Lattice parameter a and density of crystals with the fcc structure

Calculated lattice parameter a and density for 11 crystals with the fcc structure (r2SCAN, the unnamed code).

| crystal | a (Å) | density (g/cm³) |
|---|---|---|
| Tc | 3.851 | 11.28 |
| Pt | 3.940 | 21.18 |
| Sr | 6.100 | 2.56 |
| Rh | 3.800 | 12.46 |
| Ag | 4.105 | 10.36 |
| Al | 3.992 | 2.82 |
| K | 6.749 | 0.84 |
| Ni | 3.480 | 9.25 |
| Ce | 4.664 | 9.17 |
| Ir | 3.845 | 22.47 |
| Pd | 3.908 | 11.84 |

Range of density: from 0.84 g/cm³ for K up to 22.47 g/cm³ for Ir. In crystals whose lattice parameter a is larger, the density is mostly lower. Compare Pt with Ni: Pt has the larger lattice parameter a (3.940 Å against 3.480 Å) but the higher density (21.18 g/cm³ against 9.25 g/cm³). Although Rh and Ir are close in lattice parameter a, at 3.800 Å and 3.845 Å, their densities of 12.46 g/cm³ and 22.47 g/cm³ are well apart.